The table lists the formation energy and density of states near the Fermi level of 18 crystals of space group R3m that contain tellurium. All values were calculated with rev-vdW-DF2 in VASP.

| crystal | formation energy (eV/atom) | DOS within 0.2 eV of the Fermi level (states/eV per atom) |
|---|---|---|
| NiSn3Te4 | -0.15 | 0.563 |
| TiPbTe3 | -0.47 | 0.569 |
| GaGeBiTe4 | -0.15 | 0.285 |
| CaSiTe3 | -0.42 | 0.715 |
| ReTe2 | 0.21 | 0.813 |
| InGe2SbTe5 | -0.13 | 0.269 |
| VSnBiTe4 | -0.19 | 0.513 |
| In2PbTe2S2 | -0.18 | 0.608 |
| MnNiTe2 | -0.11 | 0.474 |
| MnGe2Te4 | -0.11 | 0.440 |
| HgTe2C | 0.88 | 0.518 |
| BeSnTeC | 0.63 | 0.567 |
| Ga2Te2Se | -0.24 | 0.423 |
| InGe2BiTe5 | -0.16 | 0.256 |
| InBiSb2Te6 | -0.18 | 0.072 |
| ZrPbTe3 | -0.61 | 0.327 |
| Hg4SnTe4Se | -0.11 | 0.389 |
| SnPbTe3 | -0.20 | 0.541 |

In this table, the density of states near the Fermi level does not follow the formation energy in any clear way. The largest value of the formation energy is 0.88 eV/atom, for HgTe2C. The smallest is -0.61 eV/atom, for ZrPbTe3.